Densities of crystals of two elements, calculated values

The following table gives the densities for 12 crystals of two elements. These values come from PBE calculations carried out in the unnamed code. The column of mean atomic mass is determined by the formula, not by the calculations.

| crystal | structure | density (g/cm³) | mean atomic mass (u) |
|---|---|---|---|
| Ru2Pb | P6/mmm | 12.75 | 136 |
| MoTe2 | C2/m | 7.00 | 117 |
| GeSn2 | I4/mmm | 6.89 | 103 |
| Cu5Pt2 | F-43m | 7.88 | 101 |
| AlSn4 | P6/mmm | 4.32 | 100 |
| Cs2H | P6/mmm | 2.30 | 89 |
| Sc3I2 | R-3c | 4.55 | 78 |
| YbSi2 | fluorite | 5.65 | 76 |
| Y3S | P4/mmm | 4.74 | 75 |
| ZnO | wurtzite | 5.48 | 41 |
| LaF5 | P4/mmm | 3.43 | 39 |
| Si2S3 | P-3m1 | 2.68 | 30 |

The density spans from 2.30 g/cm³ for Cs2H to 12.75 g/cm³ for Ru2Pb. The mean atomic mass mostly increases together with the density. The trend does not hold for ZnO and Cs2H. Although the density of ZnO is higher (5.48 g/cm³ compared with 2.30 g/cm³), its mean atomic mass is lower, at 41 u against 89 u. The volume per atom of Cs2H, 64.3 Å³, exceeds that of ZnO, 12.3 Å³. This accounts for the lower density of Cs2H, even though its atoms are heavier. A second exception is found for YbSi2 and AlSn4. YbSi2 has the higher density of the two (5.65 g/cm³ against 4.32 g/cm³), yet its mean atomic mass is lower than that of AlSn4 (76 u against 100 u). More room per atom makes AlSn4 the less dense of the two. With 38.6 Å³ per atom against 22.5 Å³ for YbSi2, it is less dense despite its heavier atoms.